Films with (0001) faces: calculated density of states near the Fermi level and maximum atomic spin moment

For 11 films with (0001) faces, we calculated the density of states near the Fermi level and maximum atomic spin moment with PBE, using GPAW 26.7.0, and the results are collected in the table below. The calculations start from structures that had already been relaxed with PBEsol.

| crystal | crystal structure | film | DOS within 0.2 eV of the Fermi level (states/eV per atom) | max. spin moment of an atom (μB) |
|---|---|---|---|---|
| CoCu(0001) | – | 8 Å, Cu at the surface | 0.519 | 1.624 |
| CoNi(0001) | – | 8 Å, Ni at the surface | 1.047 | 1.696 |
| CoIr(0001) | – | 8 Å, Ir at the surface | 1.098 | 1.709 |
| Co(0001) | hcp | 11.9 Å | 0.821 | 1.748 |
| CoPd(0001) | – | 8 Å, Pd at the surface | 1.001 | 1.759 |
| Fe3Ge(0001) | P6_3/mmc | 6.2 Å | 0.824 | 2.276 |
| Mn3Sn(0001) | P6_3/mmc | 6.4 Å | 1.202 | 2.349 |
| GaFe3(0001) | P6_3/mmc | 4.1 Å | 1.202 | 2.359 |
| CrMoSn4(0001) | – | 10 Å, Mo at the surface | 0.752 | 2.676 |
| CrWSn4(0001) | – | 10 Å, W at the surface | 0.696 | 2.701 |
| CrSn2(0001) | – | 10 Å, Cr at the surface | 0.795 | 3.151 |

The maximum atomic spin moment does not follow the density of states near the Fermi level in any evident way across this set. The 3 crystals that contain chromium have a mean density of states near the Fermi level of 0.748 states/eV per atom, while the others average 0.964 states/eV per atom.